Results for the volume per atom and density of crystals of space group Cm

The table lists the volume per atom and density of 9 crystals of space group Cm, calculated with PET-OMAD-S in UPET 0.3.1. The mean atomic mass in the table was obtained directly from the formula and not from the calculations.

```
crystal,volume per atom (Å³),density (g/cm³),mean atomic mass (u)
AlIn3Sb4,33.07,5.39,107.3
ZnCd3Se3S,25.73,5.42,83.9
Mg2SeS,24.27,2.73,39.9
Ga3InAs2P2,22.65,4.91,67.0
NbMoAs4,17.16,7.88,81.4
Si9SnC2,16.66,3.28,33.0
MgZnO2,11.86,4.26,30.4
TiMoH,11.05,7.25,48.3
Al7InN8,11.05,3.91,26.0
```

The data showed a general tendency for the mean atomic mass to be higher where the volume per atom was larger. The comparison of Mg2SeS with NbMoAs4 ran counter to this: a volume per atom of 24.27 Å³ against 17.16 Å³ came with a mean atomic mass of 39.9 u against 81.4 u, so the mean atomic mass of Mg2SeS was lower. A further exception was found for Si9SnC2 and TiMoH: Si9SnC2 had the larger volume per atom (16.66 Å³ against 11.05 Å³), yet its mean atomic mass of 33.0 u was lower than the 48.3 u of TiMoH.